**Computed Poisson's ratio, bulk modulus, longitudinal speed of sound and density of crystals that contain silver**

This table collects calculated values of Poisson's ratio, bulk modulus, longitudinal speed of sound and density for 9 crystals that contain silver. The calculations used PBEsol as implemented in VASP.

| crystal | Poisson's ratio | bulk modulus (GPa) | longitudinal speed of sound (km/s) | density (g/cm³) |
|---|---|---|---|---|
| Ag2Mo (Immm) | 0.39 | 167.15 | 4.524 | 10.740 |
| TiAg (P4/nmm) | 0.33 | 122.54 | 4.884 | 7.800 |
| Ag2H (CdI2 type) | 0.42 | 121.86 | 3.891 | 9.969 |
| MnAg3 (Cu3Au type) | 0.37 | 112.05 | 3.988 | 9.632 |
| LiAgGe (P6_3/mmc) | 0.36 | 68.85 | 3.927 | 6.351 |
| Ca2AgSb (Heusler) | 0.25 | 45.54 | 4.060 | 4.997 |
| TlAgHg2Te4 (I-42m) | 0.35 | 41.42 | 2.830 | 7.396 |
| K4AgAuP2 (C2/m) | 0.29 | 25.55 | 3.260 | 3.989 |
| RbAg2I3 (Cmcm) | 0.30 | 12.79 | 2.020 | 5.079 |

The density ranges from 3.989 g/cm³ for K4AgAuP2 to 10.740 g/cm³ for Ag2Mo. The Poisson's ratio broadly follows the density. Compare TiAg with LiAgGe. The density is 7.800 g/cm³ for TiAg and 6.351 g/cm³ for LiAgGe. The Poisson's ratio, however, is 0.33 for TiAg and 0.36 for LiAgGe, so it is lower for TiAg.